### Computed outward shift of the neighbours, defect formation energy and maximum shift of a host atom of point defects in crystals that contain indium

Each of the 7 point defects in crystals that contain indium in the table has been treated with LDA in Quantum ESPRESSO 7.5, and the outward shift of the neighbours, defect formation energy and maximum shift of a host atom given there are the results of these calculations.

\begin{tabular}{lrrrrr}
\hline
crystal & crystal structure & defect & mean outward shift of neighbours (Å) & defect formation energy (eV) & max. shift of a host atom (Å) \\
\hline
In2Bi & P6\_3/mmc & Bi vacancy, cell of 35 atoms & -0.1 & 0.88 & 0.213 \\
ScZnInO4 & R3m & O vacancy (next to 1 Sc and 3 Zn), cell of 27 atoms & -0.1 & 5.13 & 0.160 \\
GaIn3N4 & P6\_3mc & In-on-Ga antisite, cell of 32 atoms & 0.1 & 1.31 & 0.155 \\
AlIn2Sb3 & P3m1 & In-on-Al antisite, cell of 24 atoms & 0.1 & 0.07 & 0.134 \\
InGaZnO4 & R3m & O vacancy (next to 1 Ga and 3 In), cell of 27 atoms & 0.0 & 4.93 & 0.089 \\
InSb & zinc blende & In-on-Sb antisite, cell of 32 atoms & -0.1 & 1.15 & 0.059 \\
InAg3 & Cu3Au type & In vacancy, cell of 31 atoms & -0.1 & 1.09 & 0.055 \\
\hline
\end{tabular}

At the upper end of the defect formation energy values stands the O vacancy in ScZnInO4 with 5.13 eV. The lower end is held by the In-on-Al antisite in AlIn2Sb3, with 0.07 eV. No clear relation between outward shift of the neighbours and defect formation energy emerges from this table. Each defect is taken as neutral, and its energy is stated for atoms exchanged with the pure elements.